For 13 point defects in crystals that contain oxygen, the maximum atomic spin moment and maximum gap near the Fermi level were calculated with TASK using VASP 6.6.1. The values are given below. All structures were relaxed with r2SCAN before these calculations were carried out.

| crystal | crystal structure | defect | max. spin moment of an atom (μB) | max. gap near the Fermi level (eV) |
|---|---|---|---|---|
| Ba2LaRuO6 | P-1 | Se-doped, cell of 40 atoms | 2.2 | 1.220 |
| Cu2O | Pn-3m | Ru-doped, cell of 24 atoms | 2.0 | 0.252 |
| NiMoO4 | P2/c | Al-doped, cell of 24 atoms | 1.6 | 0.908 |
| CaWO4 | I4_1/a | Ti-doped, cell of 24 atoms | 0.7 | 4.013 |
| NbAlO4 | C2/m | Hf-doped, cell of 36 atoms | 0.6 | 3.700 |
| Ta3NbO10 | Cm | 10% N | 0.6 | 1.738 |
| YTaO4 | C2/c | Ba-doped, cell of 24 atoms | 0.4 | 4.317 |
| KReO4 | I4_1/a | Sr-doped, cell of 24 atoms | 0.3 | 4.268 |
| LiTaO3 | R3c | Al-doped, cell of 40 atoms | 0.3 | 4.383 |
| HfSiO4 | I4_1/amd | Br-doped, cell of 36 atoms | 0.3 | 3.015 |
| TiO2 | Pnma | 6.25% Sb | 0.2 | 3.305 |
| MgO2 | Pa-3 | Na-doped, cell of 48 atoms | 0.1 | 5.046 |
| La2O3 | P-3m1 | Br-doped, cell of 45 atoms | 0.1 | 4.430 |

Maximum atomic spin moment and maximum gap near the Fermi level run roughly against each other: the crystals with a larger maximum atomic spin moment mostly have a smaller maximum gap near the Fermi level. Exceptions exist, such as Ba-doped YTaO4 compared with TiO2 with 6.25% Sb. The maximum atomic spin moment of Ba-doped YTaO4 (0.4 μB) is larger than that of TiO2 with 6.25% Sb (0.2 μB), but its maximum gap near the Fermi level (4.317 eV) is larger than 3.305 eV. In terms of maximum gap near the Fermi level, Na-doped MgO2 comes out on top with 5.046 eV, and Ru-doped Cu2O at the bottom with 0.252 eV.